### Computed effective hole mass and mean nearest-neighbour distance for a set of crystals that contain sulfur

This table lists 10 crystals that contain sulfur together with their effective hole mass and mean nearest-neighbour distance, each computed with LDA as implemented in CP2K 2026.2.

| crystal | hole mass (mₑ) | mean nearest-neighbour distance (Å) |
|---|---|---|
| PbS (P6_3/mmc) | 0.20 | 2.81 |
| Cd2SeS (Cm) | 0.20 | 2.54 |
| Mg3Cd3Se2S4 (P3m1) | 0.48 | 2.50 |
| Mo2Se3S (P-3m1) | 0.86 | 2.47 |
| Mo4TeSe2S5 (Pm) | 0.84 | 2.43 |
| MgMnSeS (Pmm2) | 0.39 | 2.42 |
| Zn2TeS (P-4m2) | 0.22 | 2.41 |
| Al8Se7S (Pm) | 0.40 | 2.41 |
| Al4Se3S (Cm) | 0.43 | 2.38 |
| Zn3Cd3SeS5 (Cm) | 0.30 | 2.36 |

The data provide no clear evidence of a correlation between the mean nearest-neighbour distance and the effective hole mass.